This table collects the calculated band gap and ionisation energy of 9 single layers. All values come from PBE0@PBE calculations carried out in GPAW. All crystal structures were relaxed beforehand with PBEsol.

```
crystal   band gap (eV)  ionisation energy (eV)
Sb2Te2Se          1.483                     5.3
AlBSb2            1.966                     5.4
Ba3SO6            5.154                     6.0
HfSe2             1.899                     6.2
ZrHfSe4           1.794                     6.2
Sn3SO6            3.770                     6.6
CaHBr             6.231                     7.7
CdCl2             6.171                     9.3
YCl3              7.538                     9.8
```

- Where the ionisation energy is higher, the band gap is generally larger too.
- One departure from the tendency involves ZrHfSe4 and AlBSb2. Although ZrHfSe4 has the higher ionisation energy of the two, at 6.2 eV against 5.4 eV, its band gap of 1.794 eV is smaller than the 1.966 eV of AlBSb2.
- The mean band gap is 1.725 eV for the 3 crystals that contain selenium and 5.138 eV for the remainder.
- The values of band gap span the interval between Sb2Te2Se, with 1.483 eV, and YCl3, with 7.538 eV.